### Crystals that contain nickel: elastic constant C12, elastic constant C44, transverse speed of sound and elastic constant C11

Values for elastic constant C12, elastic constant C44, transverse speed of sound and elastic constant C11 of 7 crystals that contain nickel come from PET-OMat-S calculations run in UPET.

<table>
<tr><th>crystal</th><th>structure</th><th>C12 (GPa)</th><th>C44 (GPa)</th><th>transverse speed of sound (km/s)</th><th>C11 (GPa)</th></tr>
<tr><td>Li2NiCuO4</td><td>I-4m2</td><td>92.19</td><td>76.9</td><td>4.01</td><td>246.83</td></tr>
<tr><td>HfNiGe</td><td>half-Heusler</td><td>86.68</td><td>85.4</td><td>2.86</td><td>252.26</td></tr>
<tr><td>CaNi2</td><td>cubic Laves</td><td>68.83</td><td>48.9</td><td>2.74</td><td>137.99</td></tr>
<tr><td>Mn2Ni</td><td>I4/mmm</td><td>11.84</td><td>88.8</td><td>2.64</td><td>203.28</td></tr>
<tr><td>Cs2ZrNi3F12</td><td>R-3m</td><td>31.88</td><td>23.3</td><td>2.48</td><td>85.07</td></tr>
<tr><td>NiAg</td><td>P-3m1</td><td>115.01</td><td>28.1</td><td>1.95</td><td>187.14</td></tr>
<tr><td>Zr2NiAg</td><td>P4/mmm</td><td>106.47</td><td>39.7</td><td>1.67</td><td>117.67</td></tr>
</table>

At 4.01 km/s, the transverse speed of sound of Li2NiCuO4 is the highest here. The transverse speed of sound of Zr2NiAg, 1.67 km/s, is the lowest. The elastic constant C11 and the transverse speed of sound tend to move together: higher elastic constant C11, higher transverse speed of sound. An exception: HfNiGe has a higher elastic constant C11 than Li2NiCuO4 (252.26 GPa, 246.83 GPa), and still its transverse speed of sound is lower (2.86 km/s, 4.01 km/s).